Minimum direct gap and mean nearest-neighbour distance of crystals that contain gallium

For 13 crystals that contain gallium, the table gives the minimum direct gap and mean nearest-neighbour distance as calculated with PBE+D3 in Quantum ESPRESSO 7.5.

| crystal | minimum direct gap (eV) | mean nearest-neighbour distance (Å) |
|---|---|---|
| GaBPN (P-6m2) | 0.92 | 1.8520 |
| Al2GaN3 (P3m1) | 2.95 | 1.9041 |
| GaAlN2 (P-4m2) | 2.75 | 1.9142 |
| GaN (zinc blende) | 1.67 | 1.9589 |
| GaN (rock salt) | 2.63 | 2.1203 |
| GaAlP2 (P3m1) | 1.60 | 2.3688 |
| GaP (zinc blende) | 1.72 | 2.3697 |
| GaIn2P3 (Imm2) | 0.78 | 2.4350 |
| AlGaSbAs (R3m) | 0.34 | 2.5257 |
| GaInSe2 (R3m) | 0.29 | 2.5748 |
| GaAlSb2 (P3m1) | 0.15 | 2.6721 |
| GaAlSb2 (P-4m2) | 0.46 | 2.6751 |
| Al2GaSb3 (P3m1) | 0.47 | 2.6760 |

Crystals with a larger minimum direct gap tend to have a smaller mean nearest-neighbour distance, although the trend is not strict. GaN (rock salt) departs from this trend: its minimum direct gap is larger than that of GaBPN (2.63 eV against 0.92 eV), yet its mean nearest-neighbour distance is larger (2.1203 Å against 1.8520 Å). The largest mean nearest-neighbour distance belongs to Al2GaSb3, with 2.6760 Å. At the other end, the mean nearest-neighbour distance of GaBPN is smallest, with 1.8520 Å.